### Calculated substitution energy and distance to the site's neighbours of point defects in crystals that contain tellurium

I used the unnamed code with PBE to calculate the substitution energy and distance to the site's neighbours of 17 point defects in crystals that contain tellurium, and the table lists the results.

```
crystal	crystal structure	defect	substitution energy (eV)	mean distance to neighbours (Å)
CdPbTe2	R-3m	Sb-doped, cell of 28 atoms	1.072	3.116
BeCdTeSe	P3m1	Bi-doped, cell of 36 atoms	2.881	2.452
MgTiSnTe4	–	Al-doped, sheet, cell of 28 atoms	0.160	2.816
ZnHg2Te3	C2	Cd-doped, cell of 24 atoms	-0.381	2.806
Bi3SbTe3Se3	–	I-doped, sheet, cell of 20 atoms	0.317	3.270
InTe	–	Sb-doped, sheet, cell of 36 atoms	1.387	2.817
Zn2CdTe3	P3m1	Cu-doped, cell of 24 atoms	1.118	2.615
Mg3TeS2	P3m1	Sb-doped, cell of 24 atoms	3.291	3.001
Te	P3_221	I-doped, cell of 27 atoms	0.215	3.328
Hg2TeS	P-4m2	As-doped, −0.5% biaxial strain in the (001) plane, cell of 32 atoms	0.795	2.611
LiAuTe	Fddd	Mg-doped, cell of 24 atoms	-0.723	2.719
Cd5Te4Se	R3m	Bi-doped, cell of 40 atoms	1.781	2.891
ZrGeTe	P4/nmm	Se-doped, cell of 24 atoms	-0.657	3.240
LaTe	rock salt	Sc-doped, cell of 32 atoms	1.348	3.083
MnCdTe2	Cmmm	Bi-doped, cell of 32 atoms	1.281	3.033
KFeTe2	C2/c	Cd-doped, +3% biaxial strain in the (010) plane, cell of 32 atoms	-0.147	2.830
MnPTe3	–	Si-doped, sheet, cell of 30 atoms	-0.839	2.451
```

Sorting the crystals by substitution energy does not bring their distances to the site's neighbours into any recognizable pattern. Taking the 5 crystals that contain cadmium as a group, I obtain a mean substitution energy of 1.627 eV, against 0.397 eV for all other entries.